Calculations with WC in SIESTA 5.4.2 provided the ionisation energy and electron affinity of the 11 films that contain phosphorus listed here. All calculations start from structures relaxed with r2SCAN.

| crystal | crystal structure | film | ionisation energy (eV) | electron affinity (eV) |
|---|---|---|---|---|
| In5Sb2AsP2(11-20) | R3m | 6.5 Å | 4.9 | 4.392 |
| K4HgP2(11-20) | R-3m | 8.4 Å | 2.1 | 1.650 |
| In3SbAsP(010) | Cm | 6.6 Å | 4.8 | 4.373 |
| In2AsP(11-20) | R3m | 8.5 Å | 5.0 | 3.816 |
| Ga5As3P2(100) | Imm2 | 3.9 Å | 5.3 | 3.526 |
| In3As2P(100) | Imm2 | 6.4 Å | 5.0 | 4.444 |
| Al3AsPN(11-20) | P3m1 | 7.3 Å | 5.2 | 3.858 |
| ZnIn4P4S(11-20) | R3m | 6.2 Å | 5.2 | 4.520 |
| In5As4P(11-20) | R3m | 6.4 Å | 5.0 | 4.429 |
| Al3GaIn2As3P3(010) | Cm | 18.2 Å | 5.1 | 4.014 |
| ZnSnAsP(010) | Cc | 8.1 Å | 5.0 | 4.346 |

The largest electron affinity belongs to ZnIn4P4S(11-20) (4.520 eV). The smallest belongs to K4HgP2(11-20) (1.650 eV). A plot of the electron affinity against the ionisation energy would show no clear trend for this set. Of the crystals in the table, 7 contain indium. Their mean electron affinity is 4.284 eV, while the others average 3.345 eV.